This table gives the maximum gap near the Fermi level and substitution energy of 7 phosphorus-doped crystals. The figures were calculated, using r2SCAN+rVV10 within the unnamed code.

| crystal | crystal structure | defect | max. gap near the Fermi level (eV) | substitution energy (eV) |
|---|---|---|---|---|
| W2Mo2Te5Se2S | Cm | P-doped, cell of 24 atoms | 0.44 | 0.298 |
| Si2Ge | P3m1 | P-doped, cell of 54 atoms | 0.64 | 0.365 |
| GeBi2Te4 | R-3m | P-doped, cell of 28 atoms | 0.74 | 1.238 |
| MgGeAs2 | I-42d | P-doped, cell of 32 atoms | 0.94 | 1.387 |
| GeS | Pnma | P-doped, cell of 32 atoms | 1.07 | 1.641 |
| GaN | zinc blende | P-doped, cell of 54 atoms | 1.73 | 2.582 |
| BaAl2O4 | P6_322 | P-doped, cell of 42 atoms | 2.96 | 7.341 |

The order by substitution energy and the order by maximum gap near the Fermi level are identical for every crystal in the table. The substitution energy ranges from 0.298 eV for P-doped W2Mo2Te5Se2S up to 7.341 eV for P-doped BaAl2O4. Of the crystals in the table, 4 contain germanium. Their substitution energy averages 1.158 eV, against 3.407 eV for the others.

Defect energies are for neutral defects, with atoms exchanged with the pure elements.